Table of electron affinity, ionisation energy and mean nearest-neighbour distance for sheets that contain indium

The table below lists the electron affinity, ionisation energy and mean nearest-neighbour distance of 6 sheets that contain indium, as calculated with PBE+D3 in CP2K.

| crystal | form | electron affinity (eV) | ionisation energy (eV) | mean nearest-neighbour distance (Å) |
|---|---|---|---|---|
| GaInTe2 | single layer | 3.95 | 5.36 | 2.665 |
| InSe | single layer | 4.46 | 5.96 | 2.677 |
| In2SeS | 2 layers | 4.64 | 5.74 | 2.611 |
| InBiSe3 | single layer | 5.11 | 5.77 | 2.791 |
| InBi2SbS6 | single layer | 5.25 | 6.61 | 2.587 |
| In2Se3 | single layer | 5.70 | 6.16 | 2.735 |

The largest mean nearest-neighbour distance is found for InBiSe3 and the smallest for InBi2SbS6. The mean nearest-neighbour distance does not follow the electron affinity in any evident way here.